# The density of states near the Fermi level, change in volume per atom and distance to the site's neighbours of point defects in crystals that contain tungsten

Calculated values of the density of states near the Fermi level, change in volume per atom and distance to the site's neighbours are given below for 8 point defects in crystals that contain tungsten. They were obtained with PBEsol, using the unnamed code.

| crystal | crystal structure | defect | DOS within 0.4 eV of the Fermi level (states/eV per atom) | change in volume (%) | mean distance to neighbours (Å) |
|---|---|---|---|---|---|
| W7Mo | P-4m2 | 3.57% Mn | 0.502 | −1.077 | 2.76 |
| Nb3W | Pmmm | 4.17% Ta, −0.8% biaxial strain in the (100) plane | 0.983 | −0.052 | 2.80 |
| Ir3W | P6_3/mmc | Nb-doped, cell of 24 atoms | 0.517 | 0.362 | 2.74 |
| W3Mo2N5 | Cm | 11.1% Ta | 0.499 | 0.389 | 2.17 |
| W3Mo2 | Fmmm | 8.33% Nb | 0.554 | 0.508 | 2.74 |
| TaNbWSi6 | P2 | Ga-doped, cell of 36 atoms | 0.309 | 0.517 | 2.83 |
| TiWSiGe | Pmm2 | Nb-doped, cell of 32 atoms | 0.481 | 0.669 | 2.82 |
| WB2 | P6_3/mmc | 12.5% Ga | 0.377 | 11.018 | 2.12 |

Crystals with a larger change in volume per atom tend to have a lower density of states near the Fermi level. An exception is provided by W3Mo2 with 8.33% Nb and W7Mo with 3.57% Mn. The change in volume per atom is larger for W3Mo2 with 8.33% Nb, at 0.508 % compared with −1.077 %, yet the density of states near the Fermi level of W3Mo2 with 8.33% Nb is higher, at 0.554 states/eV per atom compared with 0.502 states/eV per atom. Among the crystals listed, Nb3W with 4.17% Ta has the highest density of states near the Fermi level, at 0.983 states/eV per atom, whereas the lowest density of states near the Fermi level, 0.309 states/eV per atom, belongs to Ga-doped TaNbWSi6.